**Films with (11-20) faces: calculated surface energy and work function**

For 13 films with (11-20) faces, the table lists the surface energy and work function as computed with r2SCAN. I ran all calculations in GPAW.

```
crystal        crystal structure    film  surface energy (J/m²)  work function (eV)
Ca2N(11-20)                 R-3m   5.3 Å                   0.99               2.368
TiTaC(11-20)                P3m1   6.1 Å                   3.20               3.317
Cu2Ag(11-20)               P-3m1   4.0 Å                   1.34               4.324
HfB2(11-20)               P6/mmm  10.9 Å                   3.77               4.468
AlB2(11-20)               P6/mmm   7.5 Å                   2.13               4.940
CaSiGe(11-20)                R3m   5.8 Å                   0.97               3.635
TaB2(11-20)               P6/mmm   6.2 Å                   2.36               4.841
NiRu(11-20)                 R-3m   9.1 Å                   2.74               4.525
BaAgF6(11-20)               R-3m  11.3 Å                   0.18               7.761
HfNbC2(11-20)              P-6m2   8.0 Å                   3.48               3.721
HfBe2(11-20)              P6/mmm   5.7 Å                   2.67               4.370
MoP(11-20)               WC type   4.8 Å                   2.31               4.838
TiNbC2(11-20)               R-3m   6.2 Å                   3.54               3.784
```

I find the largest work function for BaAgF6(11-20) and the smallest for Ca2N(11-20), at 7.761 eV and 2.368 eV respectively. I find no clear relation between the work function and the surface energy in this set.